Point defects in crystals that contain aluminium: gap between filled and empty levels and maximum atomic spin moment

Calculated values of gap between filled and empty levels and maximum atomic spin moment are given for 9 point defects in crystals that contain aluminium. The calculations used LDA in Quantum ESPRESSO 7.5. The geometries used were relaxed with r2SCAN in advance.

```
crystal,crystal structure,defect,gap between filled and empty levels (eV),max. spin moment of an atom (μB)
AlN,wurtzite,12.5% C,0.0,0.371
ScAlO3,R3c,"Sn-doped, cell of 40 atoms",0.1,0.113
Al2GaB3N6,P31m,"B vacancy, cell of 35 atoms",0.0,0.235
Al4CdO7,C2/c,12.5% Hg,0.2,0.171
ScAlN2,P4/mmm,"Al vacancy, cell of 31 atoms",0.0,0.075
Al2O3,R3m,"Al vacancy (5-fold site), cell of 34 atoms",0.0,0.412
Na7Al3O8,P-1,"Al vacancy (site 3 of 3), cell of 35 atoms",0.1,0.679
AlBN2,R3m,"N vacancy (next to 1 B), cell of 27 atoms",0.1,0.130
YAl3O6,R3,16.7% Ge,0.0,0.152
```

The largest maximum atomic spin moment belongs to the Al vacancy in Na7Al3O8 and the smallest maximum atomic spin moment to the Al vacancy in ScAlN2. In this table the maximum atomic spin moment and the gap between filled and empty levels show no clear relation.